# Elastic constant C44, formation energy, elastic constant C13 and elastic constant C12 across crystals that contain zirconium

The table lists the elastic constant C44, formation energy, elastic constant C13 and elastic constant C12 of 16 crystals that contain zirconium, calculated with PBEsol in the unnamed plane-wave code.

| crystal | structure | C44 (GPa) | formation energy (eV/atom) | C13 (GPa) | C12 (GPa) |
|---|---|---|---|---|---|
| Zr2TaC2N | P3m1 | 205 | -1.129 | 170.7 | 142.05 |
| ZrTaNb2N4 | P4mm | 86 | -1.328 | 190.2 | 285.73 |
| Zr2Mo2SiC3 | P6_3mc | 193 | -0.540 | 169.0 | 148.46 |
| ZrMo3N4 | P-3m1 | 262 | -0.797 | 210.0 | 195.18 |
| Zr2TiN | P6_3/mmc | 57 | -0.904 | 69.7 | 112.71 |
| ZrHfNb2N4 | I-4m2 | 85 | -1.534 | 121.1 | 124.28 |
| ZrTaCu | I4mm | 54 | 0.032 | 126.2 | 128.53 |
| Zr3Al3PdRh2 | P-62m | 85 | -0.848 | 145.7 | 102.51 |
| Zr5Sn3 | P6_3/mcm | 56 | -0.649 | 47.9 | 105.32 |
| ZrTaC2 | P-3m1 | 233 | -0.814 | 168.9 | 141.21 |
| Zr3C | R-3c | 57 | -0.430 | 84.2 | 83.63 |
| ZrMoSi2 | R-3m | 104 | -0.297 | 136.1 | 101.89 |
| ZrTiSnPbO6 | R3m | 26 | -2.433 | 74.9 | 115.83 |
| ZrTi2NbN4 | P4mm | 130 | -1.698 | 130.1 | 250.69 |
| ZrTiSn2O6 | R3m | 30 | -2.426 | 70.0 | 118.92 |
| ZrTiGe | I4/mmm | 56 | -0.541 | 67.9 | 126.03 |

ZrTaCu tops the table in formation energy with 0.032 eV/atom. ZrTiSnPbO6 sits at the bottom with -2.433 eV/atom. These results do not tie the elastic constant C12 to the formation energy in any consistent way.